**Calculated volume per atom and density of crystals that contain ruthenium**

Calculations with PET-OMat-S in UPET yield the volume per atom and density of the 13 crystals that contain ruthenium in the table. The mean atomic mass comes from the formula, not from the calculations.

```
crystal              volume per atom (Å³)  mean atomic mass (u)  density (g/cm³)
RuSn (P6/mmm)                       19.98                109.89            9.134
La2Fe3Ru3Si4 (P2/m)                 15.92                 71.74            7.481
TiNbAl2Ru (I4mm)                    15.73                 59.16            6.247
Ta3Ru5W2 (P2/m)                     15.64                141.59           15.031
Zr2VRu3Si3 (Amm2)                   15.27                 68.98            7.500
CoRuSi2Ge2 (R-3m)                   15.10                 60.24            6.624
CoNiPdRuSi8 (R3m)                   14.34                 45.82            5.306
TiAlIrRu (P4mm)                     14.22                 92.03           10.747
Ni2PtRuSi4 (Pm)                     13.28                 65.73            8.222
NiPdRu6Si4 (Pm)                     13.13                 73.66            9.314
Co6Ru (Cmcm)                        12.02                 64.95            8.977
CoNiRu (Imm2)                       11.61                 72.90           10.423
Sc2FeRuO6 (R3)                      11.31                 34.28            5.034
```

The density of Ta3Ru5W2, 15.031 g/cm³, is the highest in the table, and that of Sc2FeRuO6, 5.034 g/cm³, is the lowest. On the whole, the mean atomic mass rises with the density, though not in every case. An exception is Co6Ru: its density is higher than that of La2Fe3Ru3Si4 (8.977 g/cm³ against 7.481 g/cm³), yet its mean atomic mass is lower (64.95 u against 71.74 u). With a volume per atom of 15.92 Å³ against 12.02 Å³, the atoms of La2Fe3Ru3Si4 occupy more room than those of Co6Ru, and this more than offsets their greater mass, making La2Fe3Ru3Si4 the less dense crystal. CoNiRu and RuSn form another exception. Although the density of CoNiRu is higher (10.423 g/cm³ against 9.134 g/cm³), its mean atomic mass is lower (72.90 u against 109.89 u). RuSn is less dense than CoNiRu despite its heavier atoms, because they take up more room: 19.98 Å³ per atom against 11.61 Å³. As density is mean atomic mass over volume per atom, this accounts for the difference. Although the density of RuSn (9.134 g/cm³) is close to that of Co6Ru (8.977 g/cm³), their mean atomic mass differs clearly: 109.89 u against 64.95 u.